The table lists the band gap, density and formation energy of 12 crystals that contain zinc, calculated with BLYP+D3 in SIESTA. The listed mean atomic mass derives from composition alone, not from the calculations.

```
crystal            band gap (eV)  density (g/cm³)  mean atomic mass (u)  formation energy (eV/atom)
Mg3ZnS2O2 (Cmmm)             2.1            3.390                 29.30                     -1.8079
Mg3ZnO4 (Cmmm)               3.4            4.365                 25.29                     -2.7438
ZnCdCl4 (C2/m)               3.6            3.832                 53.27                     -1.4713
Mg2Zn3Cd2O7 (R3m)            0.2            4.998                 41.54                     -1.8558
ZnPbTeSe (Pmm2)              0.0            6.666                119.79                     -0.4642
Mg3ZnSO3 (Amm2)              1.1            3.838                 27.29                     -2.2218
Zn2PBr (R3m)                 0.0            4.169                 60.41                     -0.5332
Cu2ZnSnSe4 (I-4)             0.0            5.532                 78.38                     -0.4055
ZnCdO2 (Cmmm)                0.2            5.732                 52.45                     -1.5137
Mg3ZnS4 (Cmmm)               1.2            3.076                 33.32                     -1.5300
MgZnSe2 (Pca2_1)             2.1            4.147                 61.91                     -1.1474
CaZn2CdO4 (Amm2)             1.0            4.679                 43.41                     -2.0068
```

Of all entries, ZnPbTeSe has the highest density, at 6.666 g/cm³, and Mg3ZnS4 the lowest density, at 3.076 g/cm³. A larger band gap mostly goes with a lower density, though not in every case. Compared with Mg3ZnSO3, Mg3ZnO4 has a larger band gap (3.4 eV versus 1.1 eV) and yet a higher density (4.365 g/cm³ versus 3.838 g/cm³). Averaged over the 3 crystals that contain sulfur, the density is 3.435 g/cm³, against 4.902 g/cm³ for the rest. As is usual for BLYP+D3, the calculated band gaps are likely smaller than measured ones. Calculations of this kind do not show whether all of these crystals can be made. Some of them exist only on paper.